Computed maximum atomic spin moments of crystals that contain vanadium

For 10 crystals that contain vanadium, the table gives the maximum atomic spin moments. The values come from calculations with optB88-vdW, carried out in VASP. Before these calculations, the structures were relaxed with r2SCAN. Unlike the other columns, the mean atomic mass requires no calculation beyond the formula.

```
crystal          max. spin moment of an atom (μB)  mean atomic mass (u)
Mg2VO3 (Immm)                                 2.4                    25
VO2 (Pnma)                                    1.0                    28
Ti2VWO8 (Cmmm)                                1.9                    38
V3Al (Pm-3n)                                  0.2                    45
Zr2VWO8 (Cmmm)                                2.2                    45
Hf3VO8 (P-4m2)                                1.0                    60
Hf2VWO8 (Cmmm)                                2.2                    60
TaNbV2Se8 (P-1)                               1.7                    84
VAg3 (P4/mmm)                                 1.8                    94
VAu3 (P4/mmm)                                 1.7                   160
```

The maximum atomic spin moment ranges from 0.2 μB for V3Al to 2.4 μB for Mg2VO3. Within this set, knowing the mean atomic mass of a crystal says little about its maximum atomic spin moment. A mean maximum atomic spin moment of 2.1 μB holds for the 3 crystals that contain tungsten. The rest have a mean of 1.4 μB.